## Crystals that contain zinc: density and band gap

For 15 crystals that contain zinc, density and band gap were calculated with PBE, using Quantum ESPRESSO. The table gives the results.

```
crystal	structure	density (g/cm³)	band gap (eV)
ZnBeS2	P3m1	3.332	3.106
Zn3CdSe2S2	Fmm2	4.750	1.155
SrMgZnN2	P2/m	4.807	1.038
Zn4Te3S	P-43m	5.208	0.958
Zn3Te2Se	I-4m2	5.348	0.935
Zn5TeSe4	I-4m2	5.191	0.907
CaZnO2	P-6m2	3.994	0.787
Zn5CdO6	P3m1	5.688	0.243
Zr2Zn	I4/mmm	6.702	0.000
Zn2AlPt3	P4/mmm	14.101	0.000
La2ZnPt	P4/mmm	8.712	0.000
BaZnPdAs2	C2/m	6.710	0.000
Zn2Au3	R-3m	14.234	0.000
ZnGaAgAs2	P2/m	6.431	0.000
ZnGa2Pt	P-3m1	9.135	0.000
```

The table shows a tendency: a higher density goes mostly with a smaller band gap. Against the trend, Zn4Te3S has a higher density than CaZnO2, 5.208 g/cm³ against 3.994 g/cm³, and a band gap that is larger, 0.958 eV against 0.787 eV. Compared with measurement, PBE mostly gives slightly larger volumes and thus slightly lower densities.